### Formation energy, lattice parameter a and band gap computed for crystals of space group P-62m that contain sulfur

6 crystals of space group P-62m that contain sulfur were calculated with PBE in Quantum ESPRESSO 7.5. The table gives their formation energy, lattice parameter a and band gap.

```
crystal,formation energy (eV/atom),a (Å),band gap (eV)
Hf3P2S3,-1.144,7.11,0.000
NaS,-0.838,7.71,0.840
Mg6Te3SeS2,-1.016,6.90,1.101
Mg6Te3Se2S,-1.008,6.96,1.137
K5NaS3,-0.903,8.66,1.416
KS,-0.951,8.58,1.466
```

The formation energy and the lattice parameter a tend to increase together across the table. Counterexample: NaS, formation energy −0.838 eV/atom, lattice parameter a 7.71 Å, against K5NaS3, formation energy −0.903 eV/atom, lattice parameter an 8.66 Å. The formation energy is higher for NaS, the lattice parameter a smaller. The lattice parameter a ranges from 6.90 Å for Mg6Te3SeS2 to 8.66 Å for K5NaS3.